With UPET, the minimum optical phonon frequency, density and volume per atom were computed at the PET-OMAD-S level for 16 crystals of four elements, which are collected in the following table. No calculation is required for the mean atomic mass, which is fixed by the formula.

```
crystal      structure  min. optical phonon at Γ (cm⁻¹)  density (g/cm³)  volume per atom (Å³)  mean atomic mass (u)
La3Ta2N3O4       I-4m2                           −40.98              8.7                14.041                  73.7
Al2Ga2InSb5        R3m                            28.17              5.1                29.939                  91.7
Ag4HgRh2Si         R3m                            56.56             11.5                15.629                 108.2
Ga2InBiN2         P3m1                            22.87              7.6                18.002                  81.9
MgCd3Te2S2         R3m                            24.54              4.9                28.812                  85.1
SiGe2SnN4          I-4                          −222.40              5.2                13.803                  43.5
AlSbPN             R3m                            74.08              4.9                16.430                  48.4
ZrSiGe2N4          I-4                          −264.78              4.8                13.907                  40.1
Al2Ga2Sb3As        R3m                            38.77              4.8                27.370                  79.2
Ga3BiSbP          P3m1                            30.71              6.0                26.469                  95.1
K2Ca2SbAs         P4mm                            46.06              2.8                35.142                  59.2
HfTaWC3           Imm2                            62.50             14.5                11.046                  96.6
Tl2AgBiCl6       Fm-3m                           −68.64              5.3                29.196                  93.8
AlGa2SbAs2        Imm2                            63.43              4.9                24.709                  73.0
Ga3Ge2BiSe8       C222                          −113.06              6.1                23.113                  85.4
AlGa4P4N           R3m                            56.09              4.1                18.057                  44.4
```

The minimum optical phonon frequency ranges from −264.78 cm⁻¹ for ZrSiGe2N4 to 74.08 cm⁻¹ for AlSbPN. From these values, no systematic dependence of the minimum optical phonon frequency on the mean atomic mass can be identified. It should be understood that a negative frequency in the table represents an imaginary one. Such a mode shows that the structure, as given, is not stable.